### Oxygen interstitials compared by defect formation energy and maximum shift of a host atom

Below are defect formation energy and maximum shift of a host atom of 18 oxygen interstitials, calculated with MACE-MPA-0 using MACE 0.3.16.

| crystal | crystal structure | defect | defect formation energy (eV) | max. shift of a host atom (Å) |
|---|---|---|---|---|
| Mg6SbAs3 | Cm | O interstitial, cell of 31 atoms | -3.387 | 1.85 |
| Zn11Cd | Pmm2 | O interstitial, cell of 25 atoms | -2.107 | 1.33 |
| ScBAs2 | Cm | O interstitial, cell of 37 atoms | -3.413 | 1.17 |
| LuPO4 | I4_1/amd | O interstitial, cell of 37 atoms | 2.474 | 0.84 |
| AlAs | wurtzite | O interstitial, cell of 37 atoms | -1.704 | 0.80 |
| Zn2CdS3 | I-4m2 | O interstitial, cell of 31 atoms | -0.254 | 0.66 |
| Sc2InN3 | Immm | O interstitial, +2.4% biaxial strain in the (001) plane, cell of 31 atoms | 0.521 | 0.65 |
| BaTaSbO6 | P312 | O interstitial, cell of 28 atoms | 1.042 | 0.53 |
| Ga2InP3 | I-4m2 | O interstitial, cell of 31 atoms | -1.548 | 0.51 |
| Ba3LiRu2O9 | P6_3/mmc | O interstitial, cell of 31 atoms | 0.764 | 0.51 |
| Si5SnN8 | R-3m | O interstitial, cell of 29 atoms | 1.123 | 0.48 |
| Si3Ge2SnC2 | R3m | O interstitial, cell of 33 atoms | -2.385 | 0.45 |
| ScAlCu2O4 | P2/m | O interstitial, cell of 33 atoms | -0.162 | 0.35 |
| YB2 | P6/mmm | O interstitial, cell of 25 atoms | -1.908 | 0.33 |
| SrPt2 | cubic Laves | O interstitial, cell of 25 atoms | -0.838 | 0.31 |
| ZrHfN2 | P-6m2 | O interstitial, cell of 37 atoms | -0.891 | 0.26 |
| Cu3Ge | P-6m2 | O interstitial, cell of 37 atoms | -1.037 | 0.18 |
| Ti | hcp | O interstitial, cell of 37 atoms | -5.760 | 0.03 |

Sorting by the maximum shift of a host atom does not sort the defect formation energy in any clear way. Mean defect formation energy: 1.030 eV for the 4 crystals that contain oxygen, -1.685 eV for the others. The defect formation energy ranges from -5.760 eV for the O interstitial in Ti to 2.474 eV for the O interstitial in LuPO4. Defect energies here are for neutral defects, with atoms exchanged with the pure elements.